**The substitution energy and gap between filled and empty levels of carbon-doped crystals**

The table below lists the substitution energy and gap between filled and empty levels of 8 carbon-doped crystals, all calculated with PBEsol in VASP.

```
crystal     crystal structure                                                              defect  substitution energy (eV)  gap between filled and empty levels (eV)
Au2P3                    C2/m                                           C-doped, cell of 30 atoms                      1.69                                      0.00
ScInN2                   P3m1                                           C-doped, cell of 36 atoms                      3.60                                      0.00
Sc3Ga2N5                 C2/m                                           C-doped, cell of 30 atoms                      3.60                                      0.00
MgScGaSnN4                 Pm  C-doped, +3.6% biaxial strain in the (100) plane, cell of 32 atoms                      3.80                                      0.38
Sr2NCl                   R-3m   C-doped, +1% biaxial strain in the (0001) plane, cell of 28 atoms                      4.01                                      0.16
Mg2SiGeN4                P2_1                                           C-doped, cell of 32 atoms                      4.05                                      0.57
Sc2Al3InN6               P31m                                           C-doped, cell of 36 atoms                      4.20                                      0.08
Ge2TeS                     Cm                                           C-doped, cell of 36 atoms                      4.21                                      0.21
```

As a general trend, a crystal with a larger gap between filled and empty levels tends to have a higher substitution energy too. One case running against this is C-doped MgScGaSnN4, whose gap between filled and empty levels (0.38 eV) exceeds that of C-doped Sc2Al3InN6 (0.08 eV) while its substitution energy (3.80 eV) is lower than that of C-doped Sc2Al3InN6 (4.20 eV). The defects are neutral, and their energies refer to atoms exchanged with the pure elements.